## Calculated longitudinal speed of sound, Poisson's ratio and volume per atom of crystals that contain nickel

The table holds calculated longitudinal speed of sound, Poisson's ratio and volume per atom for 7 crystals that contain nickel. The method was PET-OMat-S, and the program was UPET 0.3.1.

\begin{tabular}{lrrrr}
\hline
crystal & structure & longitudinal speed of sound (km/s) & Poisson's ratio & volume per atom (Å³) \\
\hline
InNiAu2 & Pmmm & 3.43 & 0.39 & 16.880 \\
In4NiAg6Au & Cm & 3.19 & 0.39 & 18.770 \\
Co2NiCu11Pt2 & I4/mmm & 4.73 & 0.34 & 12.186 \\
Fe4Ni & I4/m & 5.47 & 0.32 & 11.570 \\
ScNi3 & Cu3Au type & 5.70 & 0.30 & 12.677 \\
CrNi5 & Cmmm & 6.03 & 0.28 & 10.860 \\
MnCo2Ni2 & R-3m & 5.44 & 0.20 & 10.843 \\
\hline
\end{tabular}

The volume per atom ranges from 10.843 Å³ for MnCo2Ni2 to 18.770 Å³ for In4NiAg6Au. Sort the crystals by Poisson's ratio. The volume per atom then mostly grows as well. So a higher Poisson's ratio tends to mean a larger volume per atom. Not every pair follows the trend. Take Co2NiCu11Pt2 and ScNi3, with a Poisson's ratio of 0.34 and 0.30. The volume per atom values are 12.186 Å³ and 12.677 Å³. So the volume per atom of Co2NiCu11Pt2 is smaller, against the trend.